Computed surface energy, work function and mean nearest-neighbour distance of films with (100) faces

For 7 films with (100) faces, we calculated surface energy, work function and mean nearest-neighbour distance with PBEsol as implemented in GPAW, and the results are collected below.

```json
[
  {"crystal": "RuWO4(100)", "crystal structure": "Cmmm", "film": "6.8 Å", "surface energy (J/m²)": 1.28, "work function (eV)": 5.71, "mean nearest-neighbour distance (Å)": 1.886},
  {"crystal": "LiSbTe2(100)", "crystal structure": "P-42_1m", "film": "3.7 Å", "surface energy (J/m²)": 0.39, "work function (eV)": 4.96, "mean nearest-neighbour distance (Å)": 2.773},
  {"crystal": "TaAs2(100)", "crystal structure": "C2/m", "film": "8.1 Å", "surface energy (J/m²)": 1.70, "work function (eV)": 4.69, "mean nearest-neighbour distance (Å)": 2.607},
  {"crystal": "WSiGe(100)", "crystal structure": "C2/m", "film": "12.0 Å", "surface energy (J/m²)": 2.25, "work function (eV)": 4.56, "mean nearest-neighbour distance (Å)": 2.605},
  {"crystal": "TaW2Mo2(100)", "crystal structure": "C2/m", "film": "19.4 Å", "surface energy (J/m²)": 3.78, "work function (eV)": 4.43, "mean nearest-neighbour distance (Å)": 2.669},
  {"crystal": "WMo(100)", "crystal structure": "Cmmm", "film": "4.7 Å", "surface energy (J/m²)": 4.16, "work function (eV)": 4.22, "mean nearest-neighbour distance (Å)": 2.645},
  {"crystal": "Hf2TaC3(100)", "crystal structure": "C2/m", "film": "20.4 Å", "surface energy (J/m²)": 1.85, "work function (eV)": 3.78, "mean nearest-neighbour distance (Å)": 2.225}
]
```

Looking at the work function, RuWO4(100) sits at the top with 5.71 eV, while Hf2TaC3(100) is at the bottom with 3.78 eV. As a rule, crystals with a larger work function here have a lower surface energy, though not every pair follows it. The tendency does not hold for TaW2Mo2(100) and Hf2TaC3(100). The work function is 4.43 eV for TaW2Mo2(100) and 3.78 eV for Hf2TaC3(100), while the surface energy is 3.78 J/m² and 1.85 J/m² respectively, so the surface energy of TaW2Mo2(100) is higher. Taking the 3 crystals that contain tantalum on their own gives a mean work function of 4.30 eV, against 4.86 eV for the others.